Results for transverse speed of sound and mean nearest-neighbour distance of crystals of space group I4mm

The transverse speed of sound and mean nearest-neighbour distance of 12 crystals of space group I4mm have been calculated with PBEsol, using the unnamed plane-wave code. The results are collected in the following table.

```
crystal       transverse speed of sound (km/s)  mean nearest-neighbour distance (Å)
Ti2MoCN2                                  4.93                                2.085
HfTi2N2O                                  3.92                                2.092
TaNbMoC3                                  4.46                                2.179
Y4Cu4Se3SO4                               2.58                                2.310
Nb2V2Si4As3P                              4.21                                2.528
LaBiTeO2                                  2.03                                2.563
LaGa3Pt                                   2.04                                2.618
NbVMo                                     2.31                                2.667
BaGa3Cu                                   2.27                                2.683
Zr4Ti4CuAg3                               2.43                                2.797
Al4Bi3Sb                                  1.56                                2.807
BaIn2AuGe                                 1.73                                2.823
```

A tendency is seen for the transverse speed of sound to fall as the mean nearest-neighbour distance rises: a larger mean nearest-neighbour distance mostly goes with a lower transverse speed of sound. One exception is given by Zr4Ti4CuAg3, whose mean nearest-neighbour distance (2.797 Å) is larger than that of LaBiTeO2 (2.563 Å) while its transverse speed of sound (2.43 km/s) is higher than that of LaBiTeO2 (2.03 km/s). The highest transverse speed of sound in the table is found for Ti2MoCN2 (4.93 km/s), the lowest for Al4Bi3Sb (1.56 km/s). A mean transverse speed of sound of 3.90 km/s is found for the 3 crystals that contain molybdenum, compared with 2.53 km/s for the rest.

Some of these crystals exist only on paper, and calculations of this kind do not show whether all of them can be made.